Using SevenNet with SevenNet-l3i5, we calculated the density and mean nearest-neighbour distance of 13 crystals of space group P3m1. The table summarises these values. The mean atomic mass follows from the formula and does not depend on the calculations.

```json
[
  {"crystal": "Co2Cu2PtIr", "density (g/cm³)": 13.7, "mean atomic mass (u)": 105.4, "mean nearest-neighbour distance (Å)": 2.54},
  {"crystal": "CoNiRuGe6", "density (g/cm³)": 7.7, "mean atomic mass (u)": 72.7, "mean nearest-neighbour distance (Å)": 2.45},
  {"crystal": "Si5Ge6Pb", "density (g/cm³)": 4.6, "mean atomic mass (u)": 65.3, "mean nearest-neighbour distance (Å)": 2.46},
  {"crystal": "SiGe5", "density (g/cm³)": 4.7, "mean atomic mass (u)": 65.2, "mean nearest-neighbour distance (Å)": 2.45},
  {"crystal": "Na4PNF2", "density (g/cm³)": 2.2, "mean atomic mass (u)": 21.9, "mean nearest-neighbour distance (Å)": 2.21},
  {"crystal": "MgZnCdS3", "density (g/cm³)": 3.6, "mean atomic mass (u)": 49.7, "mean nearest-neighbour distance (Å)": 2.43},
  {"crystal": "TiAl2Mo3C2", "density (g/cm³)": 6.3, "mean atomic mass (u)": 51.7, "mean nearest-neighbour distance (Å)": 2.28},
  {"crystal": "AlGa2Sb2As", "density (g/cm³)": 4.8, "mean atomic mass (u)": 80.8, "mean nearest-neighbour distance (Å)": 2.59},
  {"crystal": "Si3GeSn2", "density (g/cm³)": 4.3, "mean atomic mass (u)": 65.7, "mean nearest-neighbour distance (Å)": 2.49},
  {"crystal": "LiBTe2", "density (g/cm³)": 4.9, "mean atomic mass (u)": 68.2, "mean nearest-neighbour distance (Å)": 2.36},
  {"crystal": "InAuPdSn", "density (g/cm³)": 10.1, "mean atomic mass (u)": 134.2, "mean nearest-neighbour distance (Å)": 2.80},
  {"crystal": "ZnHgSeS", "density (g/cm³)": 6.2, "mean atomic mass (u)": 94.3, "mean nearest-neighbour distance (Å)": 2.50},
  {"crystal": "Al3PN2", "density (g/cm³)": 2.9, "mean atomic mass (u)": 23.3, "mean nearest-neighbour distance (Å)": 1.98}
]
```

For the mean nearest-neighbour distance, the two extremes are InAuPdSn, at 2.80 Å, and Al3PN2, at 1.98 Å. There is a general tendency for the mean atomic mass to be higher in crystals whose mean nearest-neighbour distance is larger. An exception appears with SiGe5 and LiBTe2. The mean atomic mass of SiGe5 is lower (65.2 u, against 68.2 u for LiBTe2), even though SiGe5 has the larger mean nearest-neighbour distance (2.45 Å, against 2.36 Å). Si3GeSn2 and CoNiRuGe6 form a further exception. The mean nearest-neighbour distance of Si3GeSn2 is larger (2.49 Å against 2.45 Å for CoNiRuGe6), while the mean atomic mass of Si3GeSn2 is lower, with 65.7 u against 72.7 u. A word of caution: such calculations say nothing about whether all of these crystals can be made, and some of them exist only on paper.